### Computed shear modulus, elastic constant C13 and Poisson's ratio of selected crystals of space group P-6m2

The following table summarises the shear modulus, elastic constant C13 and Poisson's ratio of 7 crystals of space group P-6m2, each calculated with PET-OMat-S as implemented in UPET.

| crystal | shear modulus (GPa) | C13 (GPa) | Poisson's ratio |
|---|---|---|---|
| Sc2InBi3 | 3.62 | 39 | 0.4590 |
| BaLu2Zr | 8.42 | 16 | 0.3851 |
| KHgCO3F | 16.25 | 35 | 0.3596 |
| InPd4Bi | 18.26 | 71 | 0.4260 |
| TiIn2CoN4 | 31.84 | 107 | 0.3896 |
| Co2NiCu | 75.08 | 104 | 0.3223 |
| Ta4VN5 | 212.13 | 157 | 0.2362 |

- The elastic constant C13 is highest for Ta4VN5 (157 GPa) and lowest for BaLu2Zr (16 GPa).
- Looking down the table, one sees that the shear modulus mostly follows the elastic constant C13: crystals with a higher elastic constant C13 usually have a higher shear modulus.
- The trend does not hold for Sc2InBi3 and BaLu2Zr. Although Sc2InBi3 has the higher elastic constant C13 of the two (39 GPa against 16 GPa), its shear modulus is lower than that of BaLu2Zr (3.62 GPa against 8.42 GPa).